Results of a calculation of transverse speed of sound, estimated Vickers hardness and elastic constant C11 for crystals of space group R-3m

The following table gives calculated values of transverse speed of sound, estimated Vickers hardness and elastic constant C11 for 8 crystals of space group R-3m. The calculations were carried out in tblite at the GFN1-xTB level.

| crystal | transverse speed of sound (km/s) | estimated Vickers hardness (GPa) | C11 (GPa) |
|---|---|---|---|
| SiSn4 | 1.148 | 1.1 | 69.7 |
| InP | 2.153 | 3.1 | 66.7 |
| AlP | 3.509 | 3.9 | 83.2 |
| Si3Sn | 3.053 | 4.9 | 129.5 |
| SiGe | 3.291 | 5.9 | 136.9 |
| BP | 6.610 | 18.9 | 325.6 |
| Si5SnN8 | 6.047 | 26.2 | 449.7 |
| SiC4 | 8.606 | 36.8 | 649.5 |

At the upper end of the estimated Vickers hardness values stands SiC4 with 36.8 GPa, and at the lower end stands SiSn4 with 1.1 GPa. Crystals with a higher elastic constant C11 tend to have a higher estimated Vickers hardness as well, although the trend is not strict. One pair that departs from this trend is SiSn4 and InP. Although the elastic constant C11 of SiSn4 is higher (69.7 GPa compared with 66.7 GPa), its estimated Vickers hardness of 1.1 GPa is lower than the 3.1 GPa found for InP.